The table lists the mean nearest-neighbour distance, formation energy and effective hole mass of 7 crystals that contain cadmium. I calculated all values with PBEsol in Quantum ESPRESSO.

\begin{tabular}{lrrrr}
\hline
crystal & structure & mean nearest-neighbour distance (Å) & formation energy (eV/atom) & hole mass (mₑ) \\
\hline
MgZnCdO3 & P1 & 1.9979 & -1.69 & 0.667 \\
Mg4CdO5 & I4/mmm & 2.0893 & -2.36 & 0.613 \\
CaCdSn2O6 & R3 & 2.0969 & -1.94 & 2.103 \\
Zn2Cd2TeSeS2 & Amm2 & 2.4466 & -0.56 & 0.201 \\
Cd2SeS & I2\_12\_12\_1 & 2.5540 & -0.59 & 0.193 \\
Cd4TeSeS2 & Cm & 2.5817 & -0.52 & 0.189 \\
BaSrCdP2 & Cmc2\_1 & 2.8185 & -0.95 & 0.325 \\
\hline
\end{tabular}

Where the formation energy is higher, the effective hole mass is mostly smaller. The tendency does not hold for MgZnCdO3 and Mg4CdO5. With -1.69 eV/atom against -2.36 eV/atom, MgZnCdO3 has the higher formation energy, but its effective hole mass, 0.667 mₑ, is larger than that of Mg4CdO5, 0.613 mₑ. I split the table into the 3 crystals that contain oxygen and the others. The mean effective hole mass is 1.128 mₑ in the first group and 0.227 mₑ in the second.